The effective hole mass and minimum optical phonon frequency of 11 crystals that contain bismuth follow. They were calculated with the unnamed plane-wave code, using r2SCAN.

| crystal | structure | hole mass (mₑ) | min. optical phonon at Γ (cm⁻¹) |
|---|---|---|---|
| ScAlGaBiO6 | R3 | 1.7 | 129.8 |
| NbBiO4 | P2/c | 0.9 | 56.7 |
| LaBi2ClO4 | P4/mmm | 1.0 | 51.8 |
| Na6BiSb | P-6m2 | 0.2 | 43.3 |
| AgBiO2 | C2/c | 0.4 | 38.2 |
| BiBrO | Pnma | 1.1 | 32.4 |
| ZnBiAsSe | R3m | 0.3 | 30.1 |
| AgBiO2 | R-3m | 1.5 | 13.2 |
| Bi4TeSO4 | Cmmm | 0.5 | -54.9 |
| Ba2TaBiO6 | Fm-3m | 0.4 | -127.2 |
| TlBiO3 | Pbcm | 1.3 | -154.8 |

Sorting by effective hole mass gives no clear order in the minimum optical phonon frequency. In this table a negative frequency stands for an imaginary one. An imaginary frequency means the structure is not stable in this form.